This table covers 10 crystals that contain tellurium. It gives their volume per atom and minimum optical phonon frequency, calculated with r2SCAN+D3(BJ). The program was GPAW.

\begin{tabular}{lrrr}
\hline
crystal & structure & volume per atom (Å³) & min. optical phonon at Γ (cm⁻¹) \\
\hline
KCuTe & P4/nmm & 26.2 & -30.29 \\
ZnHg2Te2S & P3m1 & 29.4 & 11.73 \\
WTeSe & P-3m1 & 22.8 & 22.63 \\
Bi2TeS2 & R-3m & 28.7 & 44.55 \\
SiTe2 & Ibam & 34.3 & 45.05 \\
Na2Ag2TeSe & P4mm & 22.9 & 52.27 \\
Ga2TeSe & R3m & 27.4 & 53.17 \\
PtTe2 & CdI2 type & 24.5 & 102.51 \\
SnTe2 & CdI2 type & 30.5 & 105.46 \\
Li2Te & antifluorite & 22.5 & 265.53 \\
\hline
\end{tabular}

The minimum optical phonon frequency does not predict the volume per atom here. No clear tendency is visible. Li2Te has the highest minimum optical phonon frequency in the table, 265.53 cm⁻¹. KCuTe has the lowest minimum optical phonon frequency, -30.29 cm⁻¹. A frequency listed with a minus sign is imaginary. The structure with such a mode is not stable in this form.